# Crystals of two elements: calculated density and volume per atom

For 20 crystals of two elements we calculated the density and volume per atom with vdW-DF-cx, using SIESTA. The results are collected in the table below. Note for newcomers: the mean atomic mass column comes from the chemical formula, not from the calculations.

\begin{tabular}{lrrrr}
\hline
crystal & structure & density (g/cm³) & volume per atom (Å³) & mean atomic mass (u) \\
\hline
CaLi2 & cubic Laves & 1.07 & 27.9 & 18.0 \\
AlN & wurtzite & 3.21 & 10.6 & 20.5 \\
ZrBe5 & P6/mmm & 3.61 & 10.4 & 22.7 \\
NiCl2 & fluorite & 3.95 & 18.2 & 43.2 \\
ZnS & zinc blende & 4.17 & 19.4 & 48.7 \\
SiGe5 & I-4m2 & 4.67 & 23.2 & 65.2 \\
PdCl2 & R-3m & 4.88 & 20.1 & 59.1 \\
HfBe5 & P6/mmm & 6.07 & 10.2 & 37.3 \\
BaO & P4/nmm & 6.43 & 19.8 & 76.7 \\
GePb & zinc blende & 7.09 & 32.8 & 139.9 \\
TiIn & CsCl type & 7.13 & 18.9 & 81.3 \\
PdAs2 & I4/mmm & 8.01 & 17.7 & 85.4 \\
CoTe & NiAs type & 8.86 & 17.5 & 93.3 \\
CaPd5 & P6/mmm & 8.98 & 17.6 & 95.4 \\
ZnAg & R-3m & 9.21 & 15.6 & 86.6 \\
Hf2N & Pnnm & 13.53 & 15.2 & 123.7 \\
HfRu & CsCl type & 13.93 & 16.7 & 139.8 \\
LuAu & CsCl type & 14.67 & 21.0 & 186.0 \\
IrPb & NiAs type & 15.63 & 21.2 & 199.7 \\
CuIr & R-3m & 16.28 & 13.0 & 127.9 \\
\hline
\end{tabular}

The volume per atom spans a range from 10.2 Å³ for HfBe5 up to 32.8 Å³ for GePb. The mean atomic mass and the volume per atom of these crystals do not follow each other in any clear way.

Although the mean atomic mass of GePb (139.9 u) almost matches that of HfRu (139.8 u), the volume per atom does not: 32.8 Å³ against 16.7 Å³. The 3 crystals that contain hafnium have a mean volume per atom of 14.0 Å³. The others average 19.1 Å³.